**Point defects in crystals that contain sulfur, change in volume per atom, distance to the site's neighbours and density of states near the Fermi level**

Calculated values of the change in volume per atom, distance to the site's neighbours and density of states near the Fermi level follow for 6 point defects in crystals that contain sulfur. The method is PBEsol, and the program is GPAW.

```
crystal  crystal structure                      defect  change in volume (%)  mean distance to neighbours (Å)  DOS within 0.4 eV of the Fermi level (states/eV per atom)
ZrMoCS               P-6m2                       25% P                -0.401                           2.5270                                                      0.474
GaCuSeS               P3m1                    11.1% As                 0.097                           2.4221                                                      0.205
NaCu4S4              P-3m1                     6.25% I                 2.782                           2.6916                                                      0.254
LiTiS2               P-3m1                    5.56% As                 0.929                           2.5406                                                      0.433
YS               rock salt  Te-doped, cell of 32 atoms                 2.454                           2.9169                                                      0.453
MnS2                 Fd-3m                    12.5% Cr                -0.462                           2.3325                                                      0.451
```

- A larger change in volume per atom generally goes with a larger distance to the site's neighbours.
- Compare GaCuSeS with 11.1% As with ZrMoCS with 25% P: the change in volume per atom is 0.097 % and -0.401 %, so GaCuSeS with 11.1% As has the larger change in volume per atom. The distance to the site's neighbours of GaCuSeS with 11.1% As (2.4221 Å) is nevertheless smaller than that of ZrMoCS with 25% P (2.5270 Å).
- The largest change in volume per atom belongs to NaCu4S4 with 6.25% I (2.782 %), the smallest change in volume per atom to MnS2 with 12.5% Cr (-0.462 %).